# Table: mean nearest-neighbour distance and lattice parameter c for crystals of space group I-4 that contain tellurium

This table lists the mean nearest-neighbour distance and lattice parameter c of 13 crystals of space group I-4 that contain tellurium. All values were calculated with LDA in CP2K.

| crystal | mean nearest-neighbour distance (Å) | c (Å) |
|---|---|---|
| ZnCu2GeTe4 | 2.55 | 11.849 |
| AlGaCu2Te4 | 2.56 | 11.885 |
| AlGaCuAgTe4 | 2.58 | 12.234 |
| CuAgHgSiTe4 | 2.59 | 11.940 |
| ZnGa2Te4 | 2.62 | 11.716 |
| AlGaCdTe4 | 2.64 | 11.787 |
| Al2HgTe4 | 2.64 | 11.727 |
| AlGaAg2Te4 | 2.64 | 12.057 |
| Ga2CdTe4 | 2.64 | 11.743 |
| Ga2HgTe4 | 2.65 | 11.746 |
| ZrSnTe4 | 2.74 | 11.554 |
| YInAg2Te4 | 2.77 | 13.069 |
| In2HgTe4 | 2.79 | 12.322 |

Start with the extremes. YInAg2Te4 has the largest lattice parameter c in the table, at 13.069 Å. ZrSnTe4 has the smallest, at 11.554 Å. Look at the lattice parameter c and mean nearest-neighbour distance columns side by side. No clear trend appears in this set. Compare two groups. Group one: the 4 crystals that contain silver, with a mean lattice parameter c of 12.325 Å. Group two: the rest, with 11.814 Å.